In the following table, 14 crystals of space group P-43m are compared by their lattice parameter a and band gap, each value calculated with r2SCAN+D4 in the unnamed plane-wave code.

```
crystal     a (Å)  band gap (eV)
In4SbAs3   6.2033          0.000
Cu3AsSe4   5.5307          0.000
In4Sb3As   6.4246          0.000
GaIn3As4   5.9760          0.274
Mg3Cd3As4  6.2247          0.449
Cu3AgBr4   5.7705          0.845
Al3BAs4    5.4505          0.847
AlIn3N4    4.8211          0.872
CuAg3Br4   6.0596          0.907
Al3BP4     5.2396          1.326
ZnCd3S4    5.7311          1.770
Al3InAs4   5.7609          1.914
Al3InN4    4.5112          3.059
Al3BN4     4.1840          3.977
```

A tendency can be seen for the lattice parameter a to be smaller in crystals whose band gap is larger. Compared with Cu3AsSe4, CuAg3Br4 has the larger band gap (0.907 eV against 0.000 eV). Even so, its lattice parameter a is larger: 6.0596 Å against 5.5307 Å. With 6.4246 Å, In4Sb3As shows the largest lattice parameter a of the set, whereas Al3BN4, at 4.1840 Å, shows the smallest lattice parameter a.